# Calculated density of states near the Fermi level and density for crystals that contain bismuth

We used SIESTA with LDA to calculate the density of states near the Fermi level and density of 6 crystals that contain bismuth. The table shows what came out. We did not need any calculation for the mean atomic mass, because it comes straight from the formula.

```
crystal,structure,DOS within 0.2 eV of the Fermi level (states/eV per atom),mean atomic mass (u),density (g/cm³)
SnBi,rock salt,0.549,163.84,9.00
NbBi2SbBr2,P-6m2,0.541,132.07,8.69
BiSbSe3,Immm,0.530,113.53,7.17
In2AuBi2,I4mm,0.514,168.91,11.19
AuBi4,Ccce,0.395,206.58,11.94
BiO2,I4_1/amd,0.255,80.33,7.49
```

The highest density of states near the Fermi level we found belongs to SnBi, at 0.549 states/eV per atom. The lowest belongs to BiO2, at 0.255 states/eV per atom. We looked for a link between the density and the density of states near the Fermi level, but in this table there is no clear one.